### Band gaps of crystals that contain oxygen

The band gaps of 9 crystals that contain oxygen are tabulated below. I obtained them from calculations with TPSS, carried out in VASP 6.6.1. Structural relaxation was done separately, with r2SCAN, before the calculations reported here. I derived the mean atomic mass from each formula. It is not an output of the calculations.

| crystal | structure | mean atomic mass (u) | band gap (eV) |
|---|---|---|---|
| NaAgO | P4/mmm | 49.0 | 0.000 |
| HfTi2NbO8 | Pmmm | 41.3 | 0.000 |
| La2HfPbO6 | P4/mmm | 76.0 | 0.000 |
| Hf2NbVO8 | Cmm2 | 52.4 | 0.289 |
| CaTiO3 | Cmcm | 27.2 | 2.246 |
| Ta2AsPO10 | C2 | 44.8 | 3.808 |
| Ti2GeO6 | C222 | 29.4 | 3.853 |
| ZrO2 | Pbca | 41.1 | 3.949 |
| ZrHfO4 | C2/m | 55.6 | 4.266 |

Band gap and mean atomic mass do not appear to be related in any obvious way here.

Calculations of this kind cannot tell me whether every crystal here can be made, and some are known only on paper.